**Calculated formation energies of crystals of space group I-4m2**

For 11 crystals of space group I-4m2, the formation energies were calculated with PBE. The calculations were run in SIESTA, and the results are collected in the table below. Mean atomic masses are taken from the formula of each crystal.

```
crystal     formation energy (eV/atom)  mean atomic mass (u)
CaFeCoBi2                        0.094                   115
In5Sb4As                        -0.143                   114
CaZrAu2Se4                      -0.805                   105
In5As2P3                        -0.244                    82
CaFeCoSb2                       -0.152                    80
BaMgTa2N4                       -0.578                    72
CaFeCoAs2                       -0.496                    61
VFeNiSi                         -0.376                    48
CaFeCoP2                        -0.851                    43
TiNbO4                          -2.896                    34
AlB2N3                          -1.195                    15
```

The table shows a tendency for the mean atomic mass to grow as the formation energy grows. VFeNiSi and CaZrAu2Se4 run against this tendency. VFeNiSi has the higher formation energy (-0.376 eV/atom against -0.805 eV/atom), yet its mean atomic mass is lower (48 u against 105 u).